The table lists surface energy and mean nearest-neighbour distance for 16 films with (111) faces. All values were calculated with PET-OMAD-S in UPET.

\begin{tabular}{lrrrr}
\hline
crystal & crystal structure & film & surface energy (J/m²) & mean nearest-neighbour distance (Å) \\
\hline
Rb2PdCl6(111) & Fm-3m & 22.8 Å & 0.1 & 2.57 \\
V(111) & bcc & 12.0 Å & 2.8 & 2.43 \\
Al2Pd(111) & antifluorite & 17.2 Å & 1.1 & 2.52 \\
Au(111) & fcc & 11.7 Å & 1.0 & 2.88 \\
Cu3Au(111) & Cu3Au type & 4.3 Å & 1.4 & 2.56 \\
Ta3Cu(111) & Cu3Au type & 4.6 Å & 2.4 & 2.71 \\
Sn(111) & fcc & 8.2 Å & 0.4 & 3.22 \\
Al3Ag(111) & Cu3Au type & 4.7 Å & 0.7 & 2.85 \\
Al2Pt(111) & antifluorite & 10.2 Å & 1.2 & 2.51 \\
NiSi2(111) & fluorite & 12.6 Å & 1.1 & 2.31 \\
Pd(111) & fcc & 18.2 Å & 1.5 & 2.74 \\
PdTe2(111) & Pa-3 & 11.4 Å & 0.6 & 2.67 \\
Nb(111) & bcc & 8.6 Å & 2.4 & 2.68 \\
TaRu3(111) & Cu3Au type & 6.7 Å & 2.6 & 2.66 \\
CdF2(111) & fluorite & 6.2 Å & 0.4 & 2.33 \\
Mg2C(111) & antifluorite & 12.5 Å & 0.9 & 2.35 \\
\hline
\end{tabular}

Sorting by surface energy does not bring out any clear order in mean nearest-neighbour distance. Of all entries, Sn(111) shows the largest mean nearest-neighbour distance (3.22 Å) and NiSi2(111) the smallest (2.31 Å).